Crystals of space group Pmm2: Sommerfeld coefficients

For 8 crystals of space group Pmm2, we collect here the Sommerfeld coefficients as obtained from PBEsol+DMFT calculations carried out in w2dynamics. The geometries were taken from an earlier relaxation with r2SCAN. The DMFT results are for the paramagnetic state at 600 K. The mean atomic mass is not a result of the calculations but follows directly from the chemical formula.

```
crystal    Sommerfeld coefficient γ (mJ/(K²·mol of atoms))  mean atomic mass (u)
Ti2TaWSi4                                            1.205                  71.6
NbV2WSi4                                             1.665                  61.4
TaMoN2                                               1.037                  76.2
Ta2NbWSi4                                            1.072                  93.9
Ti2VWSi4                                             1.650                  55.4
HfTi2WSi4                                            1.391                  71.3
WMoN2                                                1.375                  77.0
Ti2NbWSi4                                            1.462                  60.6
```

At one end of the range stands NbV2WSi4, with a Sommerfeld coefficient of 1.665 mJ/(K²·mol of atoms), and at the other TaMoN2, with 1.037 mJ/(K²·mol of atoms). In most cases, a crystal with a larger Sommerfeld coefficient than another has a lower mean atomic mass. Not every pair follows this pattern. Although NbV2WSi4 has a larger Sommerfeld coefficient than Ti2VWSi4, 1.665 mJ/(K²·mol of atoms) versus 1.650 mJ/(K²·mol of atoms), its mean atomic mass of 61.4 u is higher than that of Ti2VWSi4, which is 55.4 u. The mean Sommerfeld coefficient is 1.105 mJ/(K²·mol of atoms) among the 3 crystals that contain tantalum and 1.509 mJ/(K²·mol of atoms) among the remaining ones. When one element is replaced by the next down its group of the periodic table, the Sommerfeld coefficient falls at each step: Ti2VWSi4 1.650 mJ/(K²·mol of atoms), Ti2NbWSi4 1.462 mJ/(K²·mol of atoms), Ti2TaWSi4 1.205 mJ/(K²·mol of atoms).